Band gap, maximum zone-centre phonon frequency without LO shift, mean nearest-neighbour distance and density across a set of crystals that contain zinc

Below are the band gap, maximum zone-centre phonon frequency without LO shift, mean nearest-neighbour distance and density of 10 crystals that contain zinc. All values come from calculations with r2SCAN in the unnamed code.

\begin{tabular}{lrrrrr}
\hline
crystal & structure & band gap (eV) & max. phonon at Γ, no LO shift (cm⁻¹) & mean nearest-neighbour distance (Å) & density (g/cm³) \\
\hline
ZnCd & CsCl type & 0.000 & 118.5 & 2.8757 & 8.06 \\
CaZnGeSe3 & P-6 & 0.000 & 186.2 & 2.6560 & 4.66 \\
NaZn2Ge2 & I4/mmm & 0.000 & 254.3 & 2.6404 & 5.28 \\
ZnCu2O4 & I4\_1/amd & 0.656 & 696.3 & 1.8465 & 5.57 \\
Zn5Cd2Te7 & R3m & 1.353 & 195.8 & 2.6726 & 5.63 \\
ZnSiAs2 & I-42d & 1.430 & 395.9 & 2.3875 & 4.70 \\
Zn2CdSeS2 & Cmc2\_1 & 2.013 & 322.6 & 2.3915 & 4.79 \\
MnZn6O8 & Fm-3m & 2.051 & 598.1 & 2.0218 & 6.26 \\
MgZn3O4 & C2/m & 2.231 & 542.4 & 2.1142 & 6.14 \\
Ca2ZnO3 & P-3m1 & 3.757 & 534.2 & 2.2836 & 4.37 \\
\hline
\end{tabular}

The highest maximum zone-centre phonon frequency without LO shift in the table belongs to ZnCu2O4 (696.3 cm⁻¹), the lowest to ZnCd (118.5 cm⁻¹). Where the maximum zone-centre phonon frequency without LO shift is higher, the mean nearest-neighbour distance is usually smaller. An exception is Zn5Cd2Te7 against CaZnGeSe3: Zn5Cd2Te7 has the higher maximum zone-centre phonon frequency without LO shift of the two (195.8 cm⁻¹ against 186.2 cm⁻¹), yet its mean nearest-neighbour distance of 2.6726 Å is larger than that of CaZnGeSe3 (2.6560 Å). Of the entries, 4 contain oxygen, and their mean maximum zone-centre phonon frequency without LO shift is 592.8 cm⁻¹, compared with 245.6 cm⁻¹ for the remaining crystals.